The band gap and ionisation energy of films that contain indium

For 12 films that contain indium we tabulate the band gap and ionisation energy. These are computed results, obtained with WC using SIESTA 5.4.2. Before these calculations, the structures were relaxed using r2SCAN, which is not the method used for the values here.

```
crystal,crystal structure,film,band gap (eV),ionisation energy (eV)
GaInO3(11-20),R3c,7.9 Å,1.37,6.84
AlInO3(11-20),R3c,7.7 Å,1.79,6.55
ZnIn4P4S(11-20),R3m,4.1 Å,1.82,5.42
Ga2In3As5(11-20),R3m,4.2 Å,1.66,5.19
Al3GaIn2As3P3(010),Cm,12.1 Å,1.15,5.11
In5Sb2AsP2(11-20),R3m,4.4 Å,1.56,5.07
In3As2P(100),Imm2,6.4 Å,0.56,5.00
AlGaInAs3(010),Imm2,8.2 Å,1.07,4.99
In5As4P(11-20),R3m,8.6 Å,1.02,4.95
In3SbAsP(010),Cm,6.6 Å,0.46,4.84
AlIn2SbAs2(100),Imm2,6.4 Å,0.31,4.83
Sc4InN5(110),I4/mmm,6.8 Å,0.94,3.63
```

Of the crystals listed, GaInO3(11-20) has the highest ionisation energy (6.84 eV) and Sc4InN5(110) the lowest (3.63 eV). As a general trend, a crystal with a higher ionisation energy tends to have a larger band gap too. Compare GaInO3(11-20) with ZnIn4P4S(11-20). The ionisation energy is 6.84 eV for GaInO3(11-20) and 5.42 eV for ZnIn4P4S(11-20), so GaInO3(11-20) has the higher ionisation energy, but its band gap is smaller: 1.37 eV against 1.82 eV. Compare also In3As2P(100) with In5As4P(11-20). Of the two, In3As2P(100) has the higher ionisation energy, 5.00 eV as opposed to 4.95 eV, and yet the smaller band gap, 0.56 eV as opposed to 1.02 eV. The ionisation energy hardly separates In5Sb2AsP2(11-20) (5.07 eV) from In3As2P(100) (5.00 eV). The band gap, by contrast, does: 1.56 eV against 0.56 eV.